# Table of minimum direct gap and mean nearest-neighbour distance, crystals of space group P-4m2

Calculations with PBE+U in VASP 6.6.1 gave minimum direct gap and mean nearest-neighbour distance for 8 crystals of space group P-4m2. The results are listed below. The mean atomic mass is not a calculated result. It follows from the formula.

| crystal | minimum direct gap (eV) | mean atomic mass (u) | mean nearest-neighbour distance (Å) |
|---|---|---|---|
| Si2SnCO8 | 3.1 | 26 | 1.5390 |
| TiSi2SnO8 | 3.5 | 29 | 1.6669 |
| MgZnO2 | 2.3 | 30 | 1.9783 |
| Si2GeSnO8 | 3.2 | 31 | 1.6541 |
| Mg2TeS | 1.7 | 52 | 2.5816 |
| ZnCdO2 | 0.2 | 52 | 2.0435 |
| Zn2TeS | 1.1 | 73 | 2.4588 |
| Cd2TeS | 0.4 | 96 | 2.6712 |

Cd2TeS has the largest mean nearest-neighbour distance in the table, 2.6712 Å. The smallest mean nearest-neighbour distance belongs to Si2SnCO8, with 1.5390 Å. Where the mean nearest-neighbour distance is larger, the mean atomic mass is mostly higher too. TiSi2SnO8 does not follow this. Its mean nearest-neighbour distance is larger than that of Si2GeSnO8, 1.6669 Å against 1.6541 Å. Yet its mean atomic mass is lower: 29 u against 31 u.